Volume per atom, minimum optical phonon frequency and maximum zone-centre phonon frequency without LO shift of crystals that contain rubidium

The following table collects volume per atom, minimum optical phonon frequency and maximum zone-centre phonon frequency without LO shift for 11 crystals that contain rubidium. These are calculated values, obtained with MACE-MPA-0+D3(BJ) using MACE 0.3.16.

```
crystal    structure  volume per atom (Å³)  min. optical phonon at Γ (cm⁻¹)  max. phonon at Γ, no LO shift (cm⁻¹)
CsRbPb2I6     P4/mmm                50.177                              -34                                130.40
RbK5I6          C2/m                43.806                               39                                128.50
Rb3AuO2         R-3c                24.972                               41                                486.87
RbNaCl2O8        R3m                17.136                             -129                               1119.05
RbTiCuN2       P-4m2                16.472                               53                                494.93
Rb2LiFeF6      P-3m1                16.429                               49                                562.54
RbNaSeO4       P-3m1                16.318                              -39                                889.23
RbLiNb2O6         R3                16.082                               84                                757.76
RbZr2BiO6     P4/mmm                14.521                             -170                                787.03
RbZr2InO6      I-42m                13.756                             -133                                744.29
RbBH8O7          P-1                10.236                               28                               3532.79
```

There is a tendency in the table for the volume per atom to be smaller where the maximum zone-centre phonon frequency without LO shift is higher. The tendency is not without exceptions. Compare RbNaCl2O8 with RbZr2InO6: the maximum zone-centre phonon frequency without LO shift of RbNaCl2O8, 1119.05 cm⁻¹, is higher than the 744.29 cm⁻¹ of RbZr2InO6, and yet the volume per atom of RbNaCl2O8, 17.136 Å³, is larger than that of RbZr2InO6, 13.756 Å³.

When reading the phonon frequencies in the table, keep in mind that a negative number marks an imaginary frequency. A structure with an imaginary frequency is not stable in that form. The calculations describe each crystal as if it existed, but they do not show that it can be made, and some of these crystals exist only on paper.